Calculated maximum atomic spin moment and distance to the site's neighbours of point defects in crystals that contain cobalt

Here we collect calculated values of the maximum atomic spin moment and distance to the site's neighbours for 12 point defects in crystals that contain cobalt. Every value comes from r2SCAN calculations run in VASP 6.6.1.

| crystal | crystal structure | defect | max. spin moment of an atom (μB) | mean distance to neighbours (Å) |
|---|---|---|---|---|
| ZrGaCo2 | Heusler | Pb-doped, cell of 32 atoms | 0.926 | 2.701 |
| CoSb3 | Im-3 | Pt-doped, cell of 32 atoms | 0.254 | 2.651 |
| Co3Ni3Pt2 | P4mm | 8.33% Zn | 2.061 | 2.607 |
| TiAlCo2 | Heusler | Sn-doped, cell of 32 atoms | 0.967 | 2.589 |
| Al4CoNi3 | Pmmm | 8.33% Ag | 0.944 | 2.588 |
| Co | fcc | 3.7% Hf | 1.937 | 2.581 |
| CoNiB | Ima2 | 25% Mn | 3.342 | 2.495 |
| FeCo | CsCl type | Be-doped, cell of 32 atoms | 3.026 | 2.443 |
| CaCo2As2 | I4/mmm | Ni-doped, cell of 25 atoms | 1.011 | 2.354 |
| Co3S4 | Fd-3m | Fe-doped, cell of 28 atoms | 2.148 | 2.303 |
| Cr2CoO4 | spinel | Cu-doped, cell of 28 atoms | 2.829 | 1.993 |
| CoPdO2 | R-3m | 14.3% Fe | 3.522 | 1.931 |

- Of the crystals listed, Pb-doped ZrGaCo2 has the largest distance to the site's neighbours (2.701 Å) and CoPdO2 with 14.3% Fe the smallest (1.931 Å).
- The maximum atomic spin moment and the distance to the site's neighbours tend to move in opposite directions: a larger maximum atomic spin moment mostly goes with a smaller distance to the site's neighbours.
- The trend does not hold for CoNiB with 25% Mn and Fe-doped Co3S4. Although the maximum atomic spin moment of CoNiB with 25% Mn is larger (3.342 μB against 2.148 μB), its distance to the site's neighbours of 2.495 Å is larger than the 2.303 Å of Fe-doped Co3S4.
- The tendency fails too for Co3Ni3Pt2 with 8.33% Zn relative to Al4CoNi3 with 8.33% Ag. The maximum atomic spin moment of Co3Ni3Pt2 with 8.33% Zn is larger (2.061 μB and 0.944 μB respectively), but its distance to the site's neighbours is larger (2.607 Å and 2.588 Å respectively).